The calculations covered 16 point defects in crystals that contain selenium. They were done in VASP 6.6.1 with r2SCAN+D3(BJ). The table records the maximum gap near the Fermi level and change in volume per atom for each.

| crystal | crystal structure | defect | max. gap near the Fermi level (eV) | change in volume (%) |
|---|---|---|---|---|
| Sb2Te2Se | R-3m | Bi-doped, cell of 35 atoms | 0.223 | 0.498 |
| W2SeS3 | P2_1/m | 8.33% N | 0.265 | -1.056 |
| Sn3Se4S2 | P3m1 | Nb-doped, cell of 36 atoms | 0.361 | -0.428 |
| WMo3Se4S4 | R3m | Br-doped, cell of 24 atoms | 0.364 | 0.374 |
| MoSeS | P-3m1 | Te-doped, cell of 36 atoms | 0.575 | 1.096 |
| W4Te3Se5 | Cm | 10% P | 0.582 | -0.665 |
| Se | P3_221 | 11.1% P | 0.593 | -4.442 |
| Mo2TeSe3 | P3m1 | 12.5% Ta | 0.611 | 0.380 |
| ZrHf2Se2S4 | C2/m | 16.7% As | 0.616 | -1.453 |
| WSeS | Pm | 12.5% Cl | 0.634 | 0.461 |
| GaIn3Se4 | P3m1 | 6.25% I | 0.670 | 1.814 |
| BiSbTe2Se | Cm | Ge-doped, cell of 30 atoms | 0.712 | -1.907 |
| Sb2Se3 | Pnma | Hg-doped, cell of 40 atoms | 0.893 | -0.172 |
| InSe | R3m | Lu-doped, cell of 28 atoms | 0.968 | 1.238 |
| Ga4In2Se3S3 | Cm | 12.5% Si | 1.011 | -0.187 |
| MgZnSe2 | R3m | 25% P | 1.699 | -2.026 |

Maximum gap near the Fermi level and change in volume per atom showed no clear relation in this table. A similar maximum gap near the Fermi level did not mean a similar change in volume per atom. W4Te3Se5 with 10% P and Se with 11.1% P had maximum gap near the Fermi level values of 0.582 eV and 0.593 eV, but change in volume per atom values of -0.665 % and -4.442 %. Among the crystals that contain indium, 3 in all, the change in volume per atom averaged 0.955 %. The remaining crystals averaged -0.718 %. The largest change in volume per atom belonged to GaIn3Se4 with 6.25% I. It came to 1.814 %. The smallest belonged to Se with 11.1% P, at -4.442 %.